For this part of the work we calculated the lattice parameter a, density and density of states near the Fermi level of 9 crystals of space group F-43m that contain platinum, using PBE as implemented in CP2K 2026.2, and the results are collected in the table below.

| crystal | a (Å) | density (g/cm³) | DOS within 0.2 eV of the Fermi level (states/eV per atom) |
|---|---|---|---|
| ScZrPt4 | 7.523 | 14.3 | 0.71 |
| CuPdPtSn | 6.390 | 12.3 | 0.43 |
| GaFeNiPt | 6.008 | 11.6 | 0.90 |
| MnGaNiPt | 6.054 | 11.3 | 0.63 |
| ZrHfAlPt | 6.636 | 11.2 | 1.60 |
| LiGaAgPt | 6.289 | 10.1 | 0.34 |
| LiGaCdPt | 6.389 | 9.8 | 0.30 |
| Li2PtSb | 6.390 | 8.4 | 0.32 |
| Li2GaPt | 6.079 | 8.2 | 0.34 |

Knowing the lattice parameter a of a crystal in this table tells us little about its density.